The table holds calculated maximum lasting d-shell moment and band gap for 7 crystals that contain oxygen. The method was PBEsol+DMFT, and the program was w2dynamics. Structure relaxation was done earlier, with r2SCAN. The calculations assume a paramagnet at 600 K.

```
crystal             max. lasting moment of a d shell (μB)  band gap (eV)
TiO2 (Fd-3m)                                         0.03            5.0
Ba3PdO4 (I4/mmm)                                     0.03            2.9
SrNiO3 (P6_3/mmc)                                    0.04            1.9
Mn2FeNiO6 (R3)                                       3.76            1.8
NiO (P4_2/mmc)                                       1.80            1.3
K2HfRuO6 (Fm-3m)                                     1.14            0.0
BaSrTiNbO6 (F-43m)                                   0.14            0.0
```

Take the 3 crystals that contain nickel. Their maximum lasting d-shell moment is 1.87 μB on average. The remaining crystals average 0.33 μB. The maximum lasting d-shell moment and the band gap mostly move in opposite ways. A crystal with a larger maximum lasting d-shell moment usually has a smaller band gap. The trend fails for Mn2FeNiO6 and BaSrTiNbO6. Their maximum lasting d-shell moment values are 3.76 μB and 0.14 μB. Their band gap values are 1.8 eV and 0.0 eV. The band gap of Mn2FeNiO6 is larger, although its maximum lasting d-shell moment is larger. The calculations say nothing about whether each crystal can actually be made. Some of them exist only on paper.